These 8 crystals that contain silver are listed with their Young's modulus, bulk modulus, volume per atom and density, which we calculated with PET-OMAD-S in UPET 0.3.1.

```
crystal        structure  Young's modulus (GPa)  bulk modulus (GPa)  volume per atom (Å³)  density (g/cm³)
Ag3AuPd3Sb          Pmmm                    113                 142                  16.3            12.25
ZrZnAg2          Heusler                     60                 116                  17.2             9.00
Li2AgAuSn2         P-6m2                     25                  63                  19.0             8.11
AgAuHg2Te2I2      Pmc2_1                     23                  24                  33.0             7.65
MgAg           CsCl type                     72                  67                  17.7             6.22
Li3LaAg4           Im-3m                     24                  38                  19.8             6.21
Cs2InAgBr3Cl3       Cmcm                     30                  27                  30.5             4.55
Li3Ag              Fm-3m                     23                  26                  16.2             3.29
```

Crystals with a higher bulk modulus tend to have a higher Young's modulus as well, though not in every case. ZrZnAg2 breaks this: its bulk modulus is higher than that of MgAg, 116 GPa against 67 GPa, yet its Young's modulus is lower, 60 GPa against 72 GPa. Split the table: the 3 crystals that contain lithium average 24 GPa in Young's modulus, the remaining ones 60 GPa.